I ran PBEsol calculations in the unnamed code for 11 crystals with the hcp structure, and the table gives the resulting lattice parameter c and elastic constant C33.

| crystal | c (Å) | C33 (GPa) |
|---|---|---|
| Y | 5.59 | 83.7 |
| Lu | 5.35 | 101.6 |
| Ag | 4.74 | 196.6 |
| Al | 4.67 | 123.5 |
| Ti | 4.59 | 199.3 |
| Pd | 4.57 | 301.0 |
| Ru | 4.25 | 717.0 |
| Cu | 4.12 | 299.6 |
| Co | 3.97 | 468.7 |
| Fe | 3.84 | 675.0 |
| Be | 3.55 | 383.8 |

Y had the largest lattice parameter c in the table (5.59 Å), and Be had the smallest lattice parameter c (3.55 Å). There was a general tendency for a larger lattice parameter c to go with a lower elastic constant C33. This did not hold for Ru compared with Be. With a larger lattice parameter c of 4.25 Å against 3.55 Å, Ru still had a higher elastic constant C33, 717.0 GPa against 383.8 GPa.